### Point defects in crystals that contain boron: calculated change in volume per atom, maximum gap near the Fermi level and distance to the site's neighbours

For 18 point defects in crystals that contain boron, the change in volume per atom, maximum gap near the Fermi level and distance to the site's neighbours were calculated with PBE using VASP, and the results are collected in the table.

| crystal | crystal structure | defect | change in volume (%) | max. gap near the Fermi level (eV) | mean distance to neighbours (Å) |
|---|---|---|---|---|---|
| Ga2BP3 | Pm | Zn-doped, cell of 24 atoms | -0.75 | 0.49 | 2.3052 |
| BAs | wurtzite | S-doped, cell of 36 atoms | -0.79 | 0.93 | 2.0264 |
| Al2B3N5 | Cm | 20% C | 1.71 | 1.44 | 1.5660 |
| LuBO3 | R-3c | Ge-doped, cell of 30 atoms | 2.84 | 2.25 | 1.8054 |
| B4PN3 | Cm | O-doped, cell of 32 atoms | 1.23 | 0.29 | 1.7831 |
| Mg2B2O5 | P-1 | 12.5% Ga | 2.49 | 2.84 | 2.2471 |
| B4P3N | P-43m | O-doped, cell of 32 atoms | -2.14 | 0.44 | 1.8859 |
| GaBP2 | R3m | 14.3% Zn, +1.6% biaxial strain in the (0001) plane | 1.50 | 0.91 | 2.3760 |
| AlGaB4N6 | P3m1 | Pb-doped, cell of 48 atoms | 3.29 | 1.03 | 2.0956 |
| CaPtB2O6 | R-3 | Sb-doped, cell of 40 atoms | 1.42 | 1.98 | 2.0255 |
| Al3GaB2P6 | Cm | Ge-doped, cell of 36 atoms | -0.08 | 0.71 | 2.3385 |
| AlGa4B3N8 | Pmm2 | Cd-doped, cell of 32 atoms | 2.50 | 2.13 | 2.1121 |
| InBO3 | R-3c | 25% Si | 7.01 | 1.78 | 1.5977 |
| NaMgBO3 | C2/c | 25% Ge | 8.49 | 2.57 | 1.7708 |
| B6P | R-3m | Si-doped, cell of 28 atoms | 4.16 | 1.92 | 2.0117 |
| BN | zinc blende | 12.5% Zn | 11.20 | 3.51 | 1.8067 |
| MgTiB2O6 | R-3 | Zr-doped, cell of 40 atoms | 2.18 | 2.79 | 2.1044 |
| B2SbAs | P-4m2 | Ge-doped, cell of 32 atoms | -1.78 | 0.88 | 2.1117 |

In this set, the maximum gap near the Fermi level was largest for BN with 12.5% Zn, with 3.51 eV, and smallest for O-doped B4PN3, with 0.29 eV. The maximum gap near the Fermi level and the change in volume per atom mostly rose together: crystals with a larger maximum gap near the Fermi level generally showed a larger change in volume per atom. Zr-doped MgTiB2O6 did not follow this tendency. Its maximum gap near the Fermi level was larger than that of InBO3 with 25% Si (2.79 eV against 1.78 eV), yet its change in volume per atom was smaller, at 2.18 % against 7.01 %. Among the crystals in the table, 3 contain magnesium. Their mean maximum gap near the Fermi level came to 2.73 eV, while the remaining crystals averaged 1.38 eV.